With GPAW, the mean nearest-neighbour distance and minimum direct gap were computed at the PBEsol level for 14 films with (010) faces, which are collected in the following table.

| crystal | crystal structure | film | mean nearest-neighbour distance (Å) | minimum direct gap (eV) |
|---|---|---|---|---|
| Ga4InSb2As3(010) | Cm | 4.2 Å | 2.48 | 1.5 |
| GaInAs2(010) | Cm | 10.4 Å | 2.50 | 0.8 |
| Na2SO4(010) | Fddd | 4.9 Å | 1.73 | 4.6 |
| CsBaI3(010) | Pnma | 5.2 Å | 3.40 | 4.1 |
| HfO2(010) | P2_1/c | 10.3 Å | 2.03 | 1.9 |
| ScAlN2(010) | C2/m | 7.6 Å | 2.02 | 0.8 |
| NaLiS2(010) | C2/m | 4.6 Å | 2.38 | 2.0 |
| AgBi2S3Cl(010) | P2_1/m | 7.9 Å | 2.53 | 0.9 |
| Rb2S(010) | Pnma | 5.0 Å | 3.12 | 1.3 |
| In4AsP3(010) | Cm | 4.2 Å | 2.49 | 1.9 |
| YTlBr4(010) | Cmmm | 20.9 Å | 2.83 | 2.8 |
| GaAgTeSe(010) | Cc | 4.3 Å | 2.49 | 2.0 |
| AlB3As2P2(010) | Cm | 6.8 Å | 2.03 | 0.7 |
| Cu2GeS3(010) | Cc | 11.2 Å | 2.24 | 0.5 |

The mean nearest-neighbour distance ranges from 1.73 Å for Na2SO4(010) to 3.40 Å for CsBaI3(010). In this table, the minimum direct gap does not follow the mean nearest-neighbour distance in any clear way.